The table below lists the defect formation energy and gap between filled and empty levels of 6 point defects in crystals that contain iridium, all calculated with PBEsol in the unnamed code.

```
crystal     crystal structure                                                     defect  defect formation energy (eV)  gap between filled and empty levels (eV)
Zr2AuIrSn2                R3m                Sn vacancy (10-fold site), cell of 23 atoms                          4.55                                      0.00
CuIrGeS4                 Imma  S vacancy (next to 1 Cu, 1 Ge and 2 Ir), cell of 27 atoms                          3.15                                      0.51
K4IrO4                   I4/m                          Ir interstitial, cell of 37 atoms                          2.55                                      0.03
Co3IrSi4                   R3                               Co vacancy, cell of 31 atoms                          1.38                                      0.00
IrGeP                  Pmn2_1                         Ge-on-P antisite, cell of 24 atoms                          1.11                                      0.00
NbIr2BiS8                   –           S vacancy (site 5 of 8), sheet, cell of 35 atoms                          0.92                                      0.07
```

We could not find any clear connection between the defect formation energy and the gap between filled and empty levels in these crystals.

The defect energies are for neutral defects, with the atoms exchanged with the pure elements.